This entry collects change in volume per atom, density of states near the Fermi level and distance to the site's neighbours for 10 point defects in crystals that contain germanium. The values come from rVV10 calculations carried out in the unnamed plane-wave code.

| crystal | crystal structure | defect | change in volume (%) | DOS within 0.4 eV of the Fermi level (states/eV per atom) | mean distance to neighbours (Å) |
|---|---|---|---|---|---|
| AuGe2SbTe5 | P3m1 | Bi-doped, cell of 36 atoms | 2.4 | 0.50 | 3.1592 |
| Ga2GeSb2Te7 | P3m1 | Pb-doped, cell of 48 atoms | 1.7 | 0.45 | 3.1807 |
| MnGe2Te4 | R-3m | Sn-doped, cell of 28 atoms | 2.3 | 0.40 | 2.9900 |
| GaGe2SbTe5 | P3m1 | Pb-doped, cell of 36 atoms | 0.2 | 0.38 | 3.2229 |
| InGe2SbTe5 | P3m1 | B-doped, cell of 36 atoms | -0.5 | 0.33 | 2.2259 |
| Sc2GeTe2Se2 | R3m | Cl-doped, cell of 28 atoms | -0.7 | 0.31 | 2.6849 |
| GeSn6C5 | P3m1 | N-doped, cell of 36 atoms | 0.4 | 0.27 | 2.2662 |
| Ge3Bi2Te6 | Cm | In-doped, cell of 33 atoms | 0.8 | 0.22 | 3.0249 |
| GeSnTe2 | Pmn2_1 | 25% Bi | -0.9 | 0.21 | 3.0859 |
| ScGeSbTe4 | R3m | Hg-doped, cell of 28 atoms | -0.5 | 0.17 | 3.1988 |

Within this set, the change in volume per atom and the distance to the site's neighbours vary largely independently of each other. The distance to the site's neighbours is largest for Pb-doped GaGe2SbTe5, at 3.2229 Å, and smallest for B-doped InGe2SbTe5, at 2.2259 Å.